# Lattice parameter b and density of states near the Fermi level of crystals of space group P2_1 that contain ruthenium

We ran PBEsol calculations in VASP for 10 crystals of space group P2_1 that contain ruthenium, and the table gives their lattice parameter b and density of states near the Fermi level. Unlike the other columns, the mean atomic mass comes from the formula and was not calculated.

```
crystal   b (Å)  DOS within 0.2 eV of the Fermi level (states/eV per atom)  mean atomic mass (u)
GaRu2Bi   5.119                                                       0.79                120.21
Al2NiRu   4.687                                                       0.48                 53.43
Ru2SiC    4.597                                                       0.33                 60.56
RuMoGe2   4.864                                                       0.65                 85.57
NiRuSiGe  4.635                                                       0.22                 65.12
Ru2SiPb   5.065                                                       0.65                109.36
IrRuSiGe  4.808                                                       0.72                 98.50
PdRuSiGe  4.749                                                       0.15                 77.05
IrRuSi2   4.700                                                       0.68                 87.36
CoRuSi2   4.560                                                       0.59                 54.04
```

There is a tendency for the lattice parameter b to be larger in crystals whose mean atomic mass is higher. An exception appears with Ru2SiC (mean atomic mass 60.56 u, lattice parameter b 4.597 Å) and Al2NiRu (mean atomic mass 53.43 u, lattice parameter b 4.687 Å): the crystal with the higher mean atomic mass, Ru2SiC, has the smaller lattice parameter b.